**Calculated volume per atom, bulk modulus and density of crystals of two elements**

This table summarises the volume per atom, bulk modulus and density of 7 crystals of two elements. The values are not measured but were calculated with r2SCAN in the unnamed plane-wave code. It should be kept in mind that the mean atomic mass is determined by the formula, not by the calculations.

```
crystal  structure  volume per atom (Å³)  bulk modulus (GPa)  density (g/cm³)  mean atomic mass (u)
PbF2      fluorite                  17.3                  78             7.84                  81.7
TaN          P-6m2                  10.8                 360            15.03                  97.5
SrO       P6_3/mmc                  20.3                  75             4.24                  51.8
TaC      rock salt                  11.1                 339            14.42                  96.5
RuO2        rutile                  10.4                 280             7.09                  44.4
Mn3Si        Fm-3m                  12.2                 196             6.59                  48.2
BiTe          R-3m                  33.3                  45             8.38                 168.3
```

The table shows a broad inverse tendency: where the volume per atom is larger, the bulk modulus is usually lower. TaN departs from this tendency. Its volume per atom is larger than that of RuO2 (10.8 Å³ against 10.4 Å³), yet its bulk modulus is higher (360 GPa against 280 GPa).